Computed volume per atom and entropy at 298 K for a set of crystals that contain vanadium

Listed below are 9 crystals that contain vanadium together with their volume per atom and entropy at 298 K. Each value comes from a calculation with PET-OMAD-S in UPET.

| crystal | structure | volume per atom (Å³) | entropy at 298 K (J/(K·mol of atoms)) |
|---|---|---|---|
| Nb2VB6 | R-3m | 8.694 | 12.8 |
| VPt | Pmma | 13.761 | 31.2 |
| VW | Fd-3m | 14.393 | 29.7 |
| NbV3Fe4Sb4 | P-43m | 16.036 | 28.4 |
| V2RuW | Heusler | 13.618 | 27.1 |
| Nb3VFe4Sb4 | P-43m | 16.708 | 28.8 |
| VH2 | fluorite | 6.009 | 9.8 |
| VCr3 | Fm-3m | 11.471 | 23.1 |
| VSi2 | P6_222 | 12.447 | 18.8 |

Of the crystals in the table, Nb3VFe4Sb4 has the largest volume per atom, at 16.708 Å³, and VH2 has the smallest, at 6.009 Å³. In most cases, a higher entropy at 298 K goes together with a larger volume per atom. Compare VPt and NbV3Fe4Sb4: the entropy at 298 K is higher for VPt (31.2 J/(K·mol of atoms) as opposed to 28.4 J/(K·mol of atoms)), yet the volume per atom of VPt is smaller, at 13.761 Å³ against 16.036 Å³.